**Calculated elastic constant C13, transverse speed of sound and shear modulus of crystals that contain tin**

For 14 crystals that contain tin, the elastic constant C13, transverse speed of sound and shear modulus were calculated with PBE using the unnamed code. The results are collected in the following table.

| crystal | C13 (GPa) | transverse speed of sound (km/s) | shear modulus (GPa) |
|---|---|---|---|
| ZnNiSn2 (P-3m1) | 43 | 2.1 | 33.5 |
| LiSn2BiO6 (P4/mmm) | 93 | 3.1 | 67.3 |
| Ge3Sn3P8 (R-3m) | 54 | 1.6 | 10.9 |
| AuRhSn2 (P-3m1) | 69 | 1.8 | 33.1 |
| MgTiGeSnO6 (R3) | 43 | 3.4 | 55.2 |
| SnPb2S3 (P-3m1) | 39 | 2.2 | 30.6 |
| Sn4SeS7 (R3m) | 17 | 2.4 | 24.0 |
| NiPtSn2 (P-3m1) | 81 | 2.1 | 46.1 |
| ZrSnTe (P4/nmm) | 44 | 2.7 | 53.4 |
| SnO2 (P3_221) | 10 | 1.2 | 6.7 |
| WSn2 (P6_422) | 91 | 2.4 | 65.9 |
| CuAuSn2 (P-3m1) | 52 | 1.7 | 26.6 |
| Mg2HfSnO6 (R3) | 93 | 3.7 | 88.5 |
| Ti2SnPb3O9 (P4mm) | 50 | 2.1 | 32.2 |

Of the crystals in the table, Mg2HfSnO6 has the highest transverse speed of sound (3.7 km/s) and SnO2 the lowest (1.2 km/s). There is a general tendency for the shear modulus to be higher in crystals whose transverse speed of sound is higher. Sn4SeS7 and AuRhSn2 run against this tendency. Sn4SeS7 has the higher transverse speed of sound of the two (2.4 km/s against 1.8 km/s), yet its shear modulus is lower (24.0 GPa against 33.1 GPa).